## Table of calculated electron affinity and band gap: films with (11-20) faces

Using GPAW with PBE, we calculated the electron affinity and band gap of 15 films with (11-20) faces. The table summarizes the values. The calculations were performed on crystal structures previously relaxed with PBEsol.

| crystal | crystal structure | film | electron affinity (eV) | band gap (eV) |
|---|---|---|---|---|
| ZnTe(11-20) | P6_422 | 7.8 Å | 3.63 | 0.68 |
| Ge2Sn(11-20) | P3m1 | 4.2 Å, H-capped | 3.07 | 1.72 |
| TiSiGeC(11-20) | P3m1 | 5.4 Å | 4.12 | 0.51 |
| SnPbTeSe(11-20) | R3m | 6.6 Å | 4.00 | 0.36 |
| InAlSb2(11-20) | R3m | 4.5 Å | 3.47 | 1.31 |
| BiSb3(11-20) | R3m | 6.6 Å | 4.10 | 0.24 |
| CdZnS2(11-20) | – | 8 Å, S at the surface | 3.91 | 2.21 |
| Al3GaO6(11-20) | R-3 | 4.8 Å | 3.93 | 2.92 |
| HgZnTe2(11-20) | R3m | 8.9 Å | 3.82 | 1.19 |
| Mg5Si5Sb2As8(11-20) | – | 10 Å, Sb at the surface | 4.21 | 0.32 |
| ZnS(11-20) | wurtzite | 9.5 Å | 3.46 | 2.72 |
| LiTaO3(11-20) | R3c | 5.1 Å | 2.39 | 3.91 |
| B2PN(11-20) | R3m | 7.2 Å | 4.65 | 0.18 |
| ZnSiCS(11-20) | – | 8 Å, S at the surface | 4.01 | 0.79 |
| In2BAs3(11-20) | P3m1 | 8.0 Å | 4.13 | 0.67 |

The electron affinity and the band gap mostly move in opposite directions. A crystal with a larger electron affinity usually has a smaller band gap. One exception: Al3GaO6(11-20) has a larger electron affinity than InAlSb2(11-20) (3.93 eV against 3.47 eV), while the band gap of Al3GaO6(11-20) is larger (2.92 eV against 1.31 eV). Although SnPbTeSe(11-20) and Al3GaO6(11-20) share almost the same electron affinity (4.00 eV against 3.93 eV), the band gap of SnPbTeSe(11-20) is 0.36 eV and that of Al3GaO6(11-20) is 2.92 eV.